# Computed mean nearest-neighbour distance and density across crystals that contain tantalum

I run r2SCAN calculations in the unnamed code for 15 crystals that contain tantalum, and the table shows the resulting mean nearest-neighbour distance and density. The mean atomic mass is taken from the formula, not from the calculations.

```
crystal,structure,mean atomic mass (u),mean nearest-neighbour distance (Å),density (g/cm³)
TaNb7N8,P-6m2,58.96,2.203,9.19
TaNb3S8,Cmmm,59.68,2.421,4.87
NaLi2TaSe3S,Cm,60.85,2.443,2.96
TaNb2C3,P-3m1,67.13,2.230,9.95
HfTi2Ta2NbN6,Pmm2,67.76,2.159,10.73
Ba2LaTaO6,Fm-3m,69.05,2.245,6.97
TaNbN2,Cmc2_1,75.47,2.222,11.59
TaMoN2,P-6m2,76.23,2.203,12.11
TaAl3Ru2,P4mm,77.34,2.577,8.93
TaPb2BiO6,Amm2,90.03,2.067,8.87
TiTaGe2,Pmmm,93.52,2.776,9.60
TaN,zinc blende,97.48,2.050,12.21
Ta5NbC3,Cm,114.85,2.188,13.77
ZrTaIr2Si2,Pmn2_1,118.80,2.520,12.89
Ta3Rh,Pm-3n,161.44,2.645,15.81
```

The mean atomic mass and the density mostly go together. A higher mean atomic mass usually comes with a higher density. Against this tendency, TaPb2BiO6 has a higher mean atomic mass than HfTi2Ta2NbN6 (90.03 u against 67.76 u) and yet a lower density (8.87 g/cm³ against 10.73 g/cm³). Density is mean atomic mass over volume per atom, so TaPb2BiO6 ends up less dense than HfTi2Ta2NbN6 despite its heavier atoms. Its volume per atom is 16.86 Å³, against 10.49 Å³ for HfTi2Ta2NbN6. The density is highest for Ta3Rh, at 15.81 g/cm³, and lowest for NaLi2TaSe3S, at 2.96 g/cm³.